### Table of surface energy and mean nearest-neighbour distance for films with (001) faces

Calculated values of surface energy and mean nearest-neighbour distance for 7 films with (001) faces follow. Method: MACE-MPA-0+D3(BJ), program: MACE.

| crystal | crystal structure | film | surface energy (J/m²) | mean nearest-neighbour distance (Å) |
|---|---|---|---|---|
| PtI2(001) | P2_1/c | 10.0 Å | 0.622 | 2.6159 |
| Cd2P3I(001) | C2/c | 14.7 Å | 0.739 | 2.4761 |
| ZnSnO3(001) | C2/m | 12.0 Å | 0.879 | 1.9686 |
| YNbO4(001) | P2/c | 5.3 Å | 1.044 | 1.9526 |
| GdScO3(001) | Pnma | 10.9 Å | 1.762 | 2.1072 |
| SiGeO4(001) | P2_1/c | 9.3 Å | 2.009 | 1.7429 |
| SiO2(001) | P4_32_12 | 15.5 Å | 2.083 | 1.6098 |

Of all entries, PtI2(001) reaches the largest mean nearest-neighbour distance (2.6159 Å), while SiO2(001) has the smallest (1.6098 Å). A higher surface energy tends to go with a smaller mean nearest-neighbour distance in this set. The trend breaks for GdScO3(001) and ZnSnO3(001). Although the surface energy of GdScO3(001) is higher, at 1.762 J/m² against 0.879 J/m², its mean nearest-neighbour distance of 2.1072 Å is larger than the 1.9686 Å of ZnSnO3(001).